This table covers 6 point defects in crystals that contain tellurium. For each of them it gives the substitution energy and maximum atomic spin moment. The values come from PBEsol calculations run in SIESTA.

```
crystal   crystal structure                                                               defect  substitution energy (eV)  max. spin moment of an atom (μB)
Mn2CrTe3               C2/m                                           Li-doped, cell of 24 atoms                      -1.9                              4.04
Mg4Te3Se              P-4m2                                           As-doped, cell of 32 atoms                       2.7                              0.55
MgTe                   Imm2  Bi-doped, +0.5% biaxial strain in the (110) plane, cell of 32 atoms                       2.7                              0.45
Li3SbTe4              P-43m                                            P-doped, cell of 32 atoms                       1.8                              0.49
KLiTe                P4/nmm    As-doped, −1% biaxial strain in the (001) plane, cell of 24 atoms                       2.5                              0.54
BiSbTe3                   –                                    Mn-doped, sheet, cell of 20 atoms                       0.9                              3.83
```

No crystal in the table exceeds the maximum atomic spin moment of Li-doped Mn2CrTe3, which is 4.04 μB. None falls below that of Bi-doped MgTe, which is 0.45 μB. The substitution energy and the maximum atomic spin moment tend to move in opposite directions. This holds for most entries. As-doped Mg4Te3Se does not fit this pattern when set beside P-doped Li3SbTe4. Its substitution energy is higher, 2.7 eV against 1.8 eV. Its maximum atomic spin moment is larger, 0.55 μB against 0.49 μB.

Defect charge: neutral. Reference for exchanged atoms: the pure elements.